# Computed Young's modulus and volume per atom for crystals of two elements

Below: Young's modulus and volume per atom for 7 crystals of two elements, as calculated with vdW-DF-cx in VASP 6.6.1.

```
crystal    structure  Young's modulus (GPa)  volume per atom (Å³)
SnC7           P-43m                  465.7                  8.11
NbC        rock salt                  505.6                 11.26
CdO        rock salt                  130.5                 13.10
FeMo       CsCl type                  160.7                 13.13
LaAl2    cubic Laves                  116.6                 22.05
BaAl2    cubic Laves                   79.7                 24.94
NaIn3     Cu3Au type                   35.8                 25.16
```

In most cases, a crystal with a larger volume per atom showed a lower Young's modulus. Against this tendency, the Young's modulus of NbC (505.6 GPa) was higher than that of SnC7 (465.7 GPa), even though NbC had the larger volume per atom (11.26 Å³ against 8.11 Å³). The volume per atom ranged from 8.11 Å³ for SnC7 up to 25.16 Å³ for NaIn3.